Using SIESTA with WC, we computed the band gap and Young's modulus of 9 crystals with the rock-salt structure. The table gives the values.

| crystal | band gap (eV) | Young's modulus (GPa) |
|---|---|---|
| NbC | 0.000 | 522.4 |
| LiH | 2.855 | 98.9 |
| KH | 3.283 | 26.5 |
| LaS | 0.000 | 114.9 |
| ZrAs | 0.000 | 173.8 |
| CsH | 2.187 | 19.7 |
| AlN | 4.473 | 540.7 |
| RbH | 2.746 | 18.9 |
| NaH | 3.677 | 48.0 |

In this table, the band gap and the Young's modulus showed no clear relation to each other. Replacing one element by heavier members of its group gave the series LiH 2.855 eV, NaH 3.677 eV, KH 3.283 eV, RbH 2.746 eV, CsH 2.187 eV. The band gap did not move consistently in either direction. The mean band gap was 2.950 eV among the 5 crystals that contain hydrogen and 1.118 eV among the rest.